Results for crystals of space group P4/nmm that contain selenium: mean nearest-neighbour distance and density

Here are 13 crystals of space group P4/nmm that contain selenium with their mean nearest-neighbour distance and density, calculated with r2SCAN using VASP. The average atomic mass column needs no calculation beyond the formula itself.

| crystal | mean atomic mass (u) | mean nearest-neighbour distance (Å) | density (g/cm³) |
|---|---|---|---|
| WSe3 | 105.19 | 2.34 | 5.0 |
| CuBiSeO | 91.87 | 2.42 | 8.8 |
| Ge2SeS | 64.07 | 2.47 | 4.7 |
| Zn2SeS | 60.45 | 2.51 | 5.7 |
| Mg2SeS | 39.91 | 2.59 | 3.5 |
| Sn2SeS | 87.11 | 2.66 | 5.2 |
| NaAgSe | 69.94 | 2.82 | 5.0 |
| Cd2TeSe | 107.85 | 2.83 | 7.0 |
| SnPbSe2 | 120.96 | 2.98 | 7.1 |
| Pb2SeS | 131.36 | 2.99 | 7.8 |
| Sn2TeSe | 111.00 | 3.00 | 6.2 |
| HgPbSe | 162.25 | 3.01 | 9.3 |
| SnPbTeSe | 133.12 | 3.03 | 7.1 |

The largest mean nearest-neighbour distance belongs to SnPbTeSe (3.03 Å), while WSe3 has the smallest (2.34 Å). Crystals with a larger mean nearest-neighbour distance mostly have a higher mean atomic mass as well, though not in every case. Mg2SeS and WSe3 go the other way. The mean nearest-neighbour distance is 2.59 Å for Mg2SeS and 2.34 Å for WSe3, so larger for Mg2SeS, but the mean atomic mass of Mg2SeS is lower, 39.91 u against 105.19 u. Another case is Zn2SeS, which has a larger mean nearest-neighbour distance than CuBiSeO (2.51 Å vs. 2.42 Å) and still ends up with a lower mean atomic mass: 60.45 u, compared with 91.87 u for CuBiSeO. With one element moving down its group, as in Ge2SeS 2.47 Å, Sn2SeS 2.66 Å, Pb2SeS 2.99 Å, the mean nearest-neighbour distance rises throughout.